The formation energy and volume per atom of 11 crystals of space group P4/mmm were calculated with PBEsol in Quantum ESPRESSO and are gathered in the table that follows.

```
crystal	formation energy (eV/atom)	volume per atom (Å³)
CsKF2	-2.65	23.053
CsNb2SbO7	-2.20	15.231
BaGe2PbO6	-1.83	11.687
SrZr3O6	-2.78	13.698
NbRu2Mo	0.00	14.838
Rb2Sn2O5	-1.53	16.146
Fe2NiPd	-0.03	12.036
AlAg	-0.04	16.297
Ba2ZnHgO4	-1.83	18.183
CdPbTe2	-0.28	30.200
Sr2TiZnO6	-2.39	11.894
```

Of the crystals in the table, NbRu2Mo has the highest formation energy, at 0.00 eV/atom, and SrZr3O6 has the lowest, at -2.78 eV/atom. Whatever the formation energy, the volume per atom varies without any evident dependence on it in this set. The 6 crystals that contain oxygen have a mean formation energy of -2.09 eV/atom, while the remaining ones average -0.60 eV/atom.